# Crystals that contain chlorine, calculated maximum zone-centre phonon frequency without LO shift and minimum optical phonon frequency

This table holds calculated maximum zone-centre phonon frequency without LO shift and minimum optical phonon frequency for 15 crystals that contain chlorine. The calculations used PET-OMAD-S and were run in UPET.

| crystal | structure | max. phonon at Γ, no LO shift (cm⁻¹) | min. optical phonon at Γ (cm⁻¹) |
|---|---|---|---|
| Cs2Ge2BrCl5 | Cmmm | 226.0 | -108 |
| GaAuNCl | R3m | 615.1 | -84 |
| LiAlPCl | R3m | 505.1 | -67 |
| Cu2AuCl3 | P3m1 | 310.7 | -54 |
| K2TeCl6 | Fm-3m | 291.9 | -44 |
| Cs2Sn2BrCl5 | Cmmm | 231.6 | -30 |
| Cs2AgSbCl6 | Fm-3m | 267.5 | 21 |
| Au4BN2Cl | P4/mmm | 1437.4 | 26 |
| YH2Cl | P6/mmm | 1321.6 | 27 |
| Cs2TeCl6 | Fm-3m | 278.9 | 42 |
| Na2InCl3 | P-3m1 | 224.5 | 48 |
| RbLaAsCl | R3m | 173.5 | 68 |
| K2PtCl4 | P4/mmm | 334.0 | 82 |
| Ca2PCl | R-3m | 275.1 | 94 |
| LiPdClO6 | P312 | 715.6 | 111 |

The maximum zone-centre phonon frequency without LO shift ranges from 173.5 cm⁻¹ for RbLaAsCl to 1437.4 cm⁻¹ for Au4BN2Cl. We find no clear trend of the maximum zone-centre phonon frequency without LO shift with the minimum optical phonon frequency in this set. Of the crystals listed, 3 contain gold. Their mean maximum zone-centre phonon frequency without LO shift is 787.7 cm⁻¹, against 403.8 cm⁻¹ for the others.

In the table below, a phonon frequency with a minus sign is imaginary. The structure is then not stable in the form given.